## Formation energy and mean nearest-neighbour distance computed for a set of crystals that contain iodine

Below are the formation energy and mean nearest-neighbour distance of 11 crystals that contain iodine. They were calculated with UPET, using PET-OMat-S.

| crystal | structure | formation energy (eV/atom) | mean nearest-neighbour distance (Å) |
|---|---|---|---|
| CsRbICl | P4mm | −1.842 | 3.4483 |
| KPtS6I | P-31m | 0.121 | 2.5667 |
| Rb2Ge2I3Cl3 | Pmmm | −1.148 | 2.9677 |
| SrCaAsI | Pmm2 | −1.172 | 2.9630 |
| Li2HgI4 | P-42m | −0.949 | 2.8043 |
| Cs2SnPbI6 | Pmn2_1 | −1.135 | 3.3391 |
| AgI | zinc blende | −0.379 | 2.8701 |
| Na2PdI6 | I4/mmm | −0.667 | 2.9655 |
| Ag2PtI3Br | Amm2 | −0.216 | 2.6552 |
| K3BaSe2I | P4/mmm | −1.358 | 3.3790 |
| Ca2SbI | P3m1 | −1.273 | 3.1218 |

As a tendency, the mean nearest-neighbour distance was smaller for crystals with a higher formation energy. Cs2SnPbI6 and SrCaAsI did not follow this tendency. Cs2SnPbI6 had the higher formation energy of the two (−1.135 eV/atom against −1.172 eV/atom), but its mean nearest-neighbour distance of 3.3391 Å was larger than the 2.9630 Å of SrCaAsI.